For 9 crystals of two elements, the Young's modulus, volume per atom and density given below were calculated at the AM05 level using SIESTA.

| crystal | Young's modulus (GPa) | volume per atom (Å³) | density (g/cm³) |
|---|---|---|---|
| NbN (rock salt) | 363.89 | 10.540 | 8.42 |
| NbN (WC type) | 560.27 | 10.676 | 8.31 |
| TaC (rock salt) | 569.13 | 10.903 | 14.69 |
| Co3Au (Cu3Au type) | 243.95 | 12.043 | 12.88 |
| Fe3Au (Cu3Au type) | 190.57 | 12.766 | 11.85 |
| ScN (P6_3/mmc) | 192.66 | 13.236 | 3.70 |
| CaO (rock salt) | 195.32 | 13.745 | 3.39 |
| CaPd2 (cubic Laves) | 121.37 | 18.251 | 7.67 |
| GaP (zinc blende) | 133.16 | 20.483 | 4.08 |

The Young's modulus ranges from 121.37 GPa for CaPd2 to 569.13 GPa for TaC. A higher Young's modulus is, for the most part, accompanied by a smaller volume per atom. The tendency does not hold for TaC and NbN (rock salt). Although TaC has a higher Young's modulus (569.13 GPa, against 363.89 GPa for NbN (rock salt)), its volume per atom of 10.903 Å³ is larger than the 10.540 Å³ of NbN (rock salt).